Table of density of states near the Fermi level and work function for films with (110) faces

The table lists the density of states near the Fermi level and work function of 17 films with (110) faces, calculated with PBEsol in SIESTA 5.4.2. Structures had been relaxed with PBE before these calculations.

<table>
<tr><th>crystal</th><th>crystal structure</th><th>film</th><th>DOS within 0.2 eV of the Fermi level (states/eV per atom)</th><th>work function (eV)</th></tr>
<tr><td>LiAl2Ni(110)</td><td>Heusler</td><td>4.2 Å</td><td>0.4</td><td>3.6</td></tr>
<tr><td>CuSn4(110)</td><td>Ccce</td><td>8.5 Å</td><td>0.4</td><td>4.0</td></tr>
<tr><td>TaW2Mo2(110)</td><td>I4/mmm</td><td>9.0 Å</td><td>0.7</td><td>4.4</td></tr>
<tr><td>Fe3Pd2Pt(110)</td><td>P4/mmm</td><td>3.8 Å</td><td>1.0</td><td>4.6</td></tr>
<tr><td>TiN(110)</td><td>rock salt</td><td>4.5 Å</td><td>0.5</td><td>3.2</td></tr>
<tr><td>TaVC2(110)</td><td>P4/mmm</td><td>6.5 Å</td><td>0.6</td><td>3.7</td></tr>
<tr><td>MoSiGe(110)</td><td>I4mm</td><td>11.6 Å</td><td>0.6</td><td>4.2</td></tr>
<tr><td>ZrSi2(110)</td><td>Fddd</td><td>11.0 Å</td><td>0.4</td><td>3.5</td></tr>
<tr><td>NbW6(110)</td><td>C2/m</td><td>4.4 Å</td><td>1.1</td><td>4.3</td></tr>
<tr><td>TiRu(110)</td><td>CsCl type</td><td>10.9 Å</td><td>0.7</td><td>4.2</td></tr>
<tr><td>MnGa(110)</td><td>P4/mmm</td><td>3.8 Å</td><td>1.0</td><td>4.3</td></tr>
<tr><td>HfTiSi2Ge2(110)</td><td>F222</td><td>4.4 Å</td><td>0.6</td><td>4.3</td></tr>
<tr><td>TiNbRu2(110)</td><td>P4/mmm</td><td>6.6 Å</td><td>0.8</td><td>4.3</td></tr>
<tr><td>MgPtSb(110)</td><td>half-Heusler</td><td>6.7 Å</td><td>0.6</td><td>4.2</td></tr>
<tr><td>BeCo(110)</td><td>CsCl type</td><td>11.0 Å</td><td>1.0</td><td>4.9</td></tr>
<tr><td>TiRe2Mo(110)</td><td>Heusler</td><td>6.6 Å</td><td>1.1</td><td>4.4</td></tr>
<tr><td>ScSe(110)</td><td>–</td><td>12 Å, Se at the surface</td><td>0.6</td><td>3.0</td></tr>
</table>

Where the density of states near the Fermi level is higher, the work function is mostly larger as well. ScSe(110) is an exception: its density of states near the Fermi level is higher than that of CuSn4(110) (0.6 states/eV per atom against 0.4 states/eV per atom), yet its work function is smaller (3.0 eV against 4.0 eV). The work function ranges from 3.0 eV for ScSe(110) to 4.9 eV for BeCo(110).